# Energy above the bulk, layer spacing, mean nearest-neighbour distance and band gap computed for sheets that contain antimony

The following table reports the energy above the bulk, layer spacing, mean nearest-neighbour distance and band gap of 6 sheets that contain antimony. All values were computed at the vdW-DF-cx level with SIESTA.

```json
[
  {"crystal": "YBi2SbS6", "energy above the bulk (J/m²)": 0.339, "layer spacing (Å)": 9.1223, "mean nearest-neighbour distance (Å)": 2.7045, "band gap (eV)": 0.8},
  {"crystal": "ScGeSbSe4", "energy above the bulk (J/m²)": 0.365, "layer spacing (Å)": 13.0352, "mean nearest-neighbour distance (Å)": 2.7146, "band gap (eV)": 0.0},
  {"crystal": "BiSbBr6", "energy above the bulk (J/m²)": 0.215, "layer spacing (Å)": 6.4480, "mean nearest-neighbour distance (Å)": 2.8562, "band gap (eV)": 2.5},
  {"crystal": "GeSb2Te3Se", "energy above the bulk (J/m²)": 0.527, "layer spacing (Å)": 13.7344, "mean nearest-neighbour distance (Å)": 2.9486, "band gap (eV)": 0.0},
  {"crystal": "In2BiSb", "energy above the bulk (J/m²)": 0.796, "layer spacing (Å)": 5.1082, "mean nearest-neighbour distance (Å)": 3.0252, "band gap (eV)": 0.0},
  {"crystal": "SnBiSbTe4", "energy above the bulk (J/m²)": 0.400, "layer spacing (Å)": 13.9174, "mean nearest-neighbour distance (Å)": 3.0998, "band gap (eV)": 0.5}
]
```

In general, a larger band gap is accompanied by a lower energy above the bulk. An exception is SnBiSbTe4: its band gap (0.5 eV) is larger than that of ScGeSbSe4 (0.0 eV), yet its energy above the bulk (0.400 J/m²) is higher than that of ScGeSbSe4 (0.365 J/m²).